**Maximum shift of a host atom, defect formation energy and outward shift of the neighbours of point defects in crystals that contain gallium**

The table below lists the maximum shift of a host atom, defect formation energy and outward shift of the neighbours of 8 point defects in crystals that contain gallium, all of which I calculated with r2SCAN in VASP 6.6.1.

| crystal | crystal structure | defect | max. shift of a host atom (Å) | defect formation energy (eV) | mean outward shift of neighbours (Å) |
|---|---|---|---|---|---|
| GaAlN2 | P3m1 | Ga vacancy (site 2 of 2), cell of 31 atoms | 0.20 | 7.408 | 0.17 |
| MgScGaO4 | Imma | O vacancy (next to 2 Ga, 1 Mg and 1 Sc), cell of 27 atoms | 0.69 | 5.983 | −0.01 |
| Ga3PO7 | R3m | O vacancy (3-fold site), cell of 32 atoms | 0.70 | 5.067 | 0.03 |
| Al3GaP4 | Amm2 | P vacancy (next to 4 Al), cell of 31 atoms | 0.34 | 4.677 | −0.16 |
| GaAlP2 | R3m | P vacancy (next to 1 Al and 3 Ga), cell of 31 atoms | 0.27 | 3.791 | −0.12 |
| ScAl3Ga4N8 | Pm | N vacancy (site 1 of 8), cell of 31 atoms | 0.13 | 3.310 | −0.11 |
| Ta4GaSe8 | F-43m | Ga-on-Se antisite (3-fold site), cell of 26 atoms | 0.26 | 2.913 | −0.21 |
| Al2GaInP4 | R3m | P vacancy (next to 1 Al and 3 In), cell of 31 atoms | 0.31 | 2.656 | −0.18 |

No crystal here exceeds the defect formation energy of the Ga vacancy in GaAlN2, which is 7.408 eV, and none falls below that of the P vacancy in Al2GaInP4, which is 2.656 eV. On the whole, the outward shift of the neighbours is larger where the defect formation energy is higher. Compare the P vacancy in Al3GaP4 and the N vacancy in ScAl3Ga4N8. Although the defect formation energy of the P vacancy in Al3GaP4 (4.677 eV) is higher than that of the N vacancy in ScAl3Ga4N8 (3.310 eV), the outward shift of the neighbours of the P vacancy in Al3GaP4 (−0.16 Å) is smaller than that of the N vacancy in ScAl3Ga4N8 (−0.11 Å).